**Values of volume per atom, band gap, effective electron mass and density for crystals of space group C2/m that contain oxygen**

Calculations with LDA in CP2K 2026.2 gave volume per atom, band gap, effective electron mass and density for 11 crystals of space group C2/m that contain oxygen. The table collects the results. Measured band gaps are usually larger than those from LDA.

```
crystal     volume per atom (Å³)  band gap (eV)  electron mass (mₑ)  density (g/cm³)
Na3InCo2O6                   9.9           0.86                1.86            5.530
MgAs2O6                     11.9           2.35                0.42            4.178
Al2GaCu3O6                  10.0           1.66                0.61            5.685
GaIn3Cu4O8                  12.8           0.34                0.47            6.474
MgZn2O3                      9.4           1.76                0.25            5.972
MgP2O6                      10.8           4.92                0.48            3.101
TiO2                        11.5           2.78                1.86            3.839
ScInO3                      12.3           2.91                0.42            5.619
Al4GeO8                      9.6           4.13                0.42            4.088
MgSb2O6                     12.3           0.99                0.24            5.447
AlGa2Cu3O6                  10.4           1.30                0.53            6.051
```

At 6.474 g/cm³, GaIn3Cu4O8 has the highest density in the table. At the other end stands MgP2O6, with 3.101 g/cm³. In most pairs of crystals, the one with the higher density has the smaller band gap.

The tendency fails for MgZn2O3 and Na3InCo2O6. The density is 5.972 g/cm³ for MgZn2O3 and 5.530 g/cm³ for Na3InCo2O6. The band gap is 1.76 eV for MgZn2O3 and 0.86 eV for Na3InCo2O6, so that of MgZn2O3 is larger. Al2GaCu3O6 and MgSb2O6 likewise run against the tendency. The density of Al2GaCu3O6, 5.685 g/cm³, is higher than that of MgSb2O6, 5.447 g/cm³. The band gap of Al2GaCu3O6, 1.66 eV, is still larger than that of MgSb2O6, 0.99 eV. One element moves down its group in MgP2O6 3.101 g/cm³, MgAs2O6 4.178 g/cm³, MgSb2O6 5.447 g/cm³. The density climbs at every step. Split the table by whether the crystals contain gallium. The 3 that do have a mean density of 6.070 g/cm³. The others have a mean of 4.722 g/cm³.